For 7 crystals that contain gold, the density, elastic constant C11, Debye temperature and Poisson's ratio were computed with r2SCAN+rVV10 using VASP, and the results are collected in the following table.

| crystal | density (g/cm³) | C11 (GPa) | elastic Debye temperature (K) | Poisson's ratio |
|---|---|---|---|---|
| Au4BrN (P-43m) | 10.879 | 78.77 | 65 | 0.480 |
| InAuO2 (R-3m) | 9.735 | 187.18 | 257 | 0.392 |
| MgAu (CsCl type) | 10.644 | 117.45 | 234 | 0.339 |
| CsAu (CsCl type) | 7.359 | 24.62 | 111 | 0.269 |
| Au3Pd (P-6m2) | 17.283 | 235.51 | 180 | 0.411 |
| Nb3Au (Pm-3n) | 11.058 | 371.44 | 319 | 0.345 |
| RbAu (CsCl type) | 7.110 | 27.52 | 123 | 0.271 |

A broad positive relation between density and Poisson's ratio is observed: a higher density mostly goes with a higher Poisson's ratio. This does not hold for MgAu compared with InAuO2. With a higher density, 10.644 g/cm³ versus 9.735 g/cm³, MgAu nonetheless has a lower Poisson's ratio, 0.339 versus 0.392. For Au4BrN and Nb3Au, the densities agree closely (10.879 g/cm³ and 11.058 g/cm³), while the Poisson's ratio is 0.480 for the first and 0.345 for the second. Of the crystals listed, Au4BrN has the highest Poisson's ratio, 0.480, and CsAu has the lowest Poisson's ratio, 0.269.